The following table contains 11 films that contain tin. For each, the work function and density of states near the Fermi level were computed with PBEsol in VASP. The geometries were taken from an earlier relaxation carried out with PBE.

```
crystal,crystal structure,film,work function (eV),DOS within 0.2 eV of the Fermi level (states/eV per atom)
HfSn2(0001),P6_222,10.3 Å,4.06,0.682
CdCu2Sn(11-20),P-6m2,6.3 Å,4.38,0.522
CuAuSnBi(11-20),P3m1,8.9 Å,4.46,0.442
CuAuSn2(11-20),P-3m1,4.3 Å,4.46,0.600
Si6SnC(11-20),R3m,7.5 Å,4.55,0.204
AuSn4(001),Ccce,13.1 Å,4.30,0.524
SnGeSiC(11-20),R3m,9.4 Å,4.56,0.330
Cu2AgSn(010),P2_1/m,9.0 Å,4.58,0.286
CuAuSn4Bi4(100),C2,13.2 Å,4.16,0.454
Ag3Sn(100),Pmmn,9.8 Å,4.48,0.278
Ni3Au2Sn2(001),C2/m,15.1 Å,4.45,0.736
```

There is a general tendency for the density of states near the Fermi level to be lower in crystals with a larger work function. The tendency does not hold for CuAuSn2(11-20) and CuAuSn4Bi4(100): with 4.46 eV the work function of CuAuSn2(11-20) is larger than the 4.16 eV of CuAuSn4Bi4(100), while the density of states near the Fermi level of CuAuSn2(11-20), 0.600 states/eV per atom, is higher than that of CuAuSn4Bi4(100), 0.454 states/eV per atom.